Calculated elastic constant C13 and estimated Vickers hardness for crystals of space group R3m

We calculate the elastic constant C13 and estimated Vickers hardness of 16 crystals of space group R3m with PET-OMat-S, using UPET, and collect the results below.

```
crystal      C13 (GPa)  estimated Vickers hardness (GPa)
In5SbAs3P         25.9                               3.5
Al5As2P3          37.8                               6.6
Ga3In4Sb7         19.5                               3.0
GaIn6As6P         27.3                               4.1
InBSbP            33.3                               6.3
Ga5As4P           28.9                               6.0
Ga3InBAs5         32.9                               5.3
Si11GeC2          51.7                               8.7
Al3B2P5           56.7                               9.0
In2AsP            27.5                               4.3
AlGa4As5          27.9                               5.9
B2PN              87.0                              28.3
AlGaIn3Sb5        20.6                               2.9
AlIn4P2N3         58.6                               4.8
Al4GaAs5          31.5                               6.0
AlGa4Sb3As2       23.3                               4.6
```

B2PN has the highest elastic constant C13 in the table, at 87.0 GPa, and Ga3In4Sb7 the lowest, at 19.5 GPa. Crystals with a higher elastic constant C13 mostly have a higher estimated Vickers hardness as well. Compare AlIn4P2N3 and InBSbP. The elastic constant C13 of AlIn4P2N3 is higher, 58.6 GPa against 33.3 GPa, yet its estimated Vickers hardness of 4.8 GPa is lower than the 6.3 GPa of InBSbP.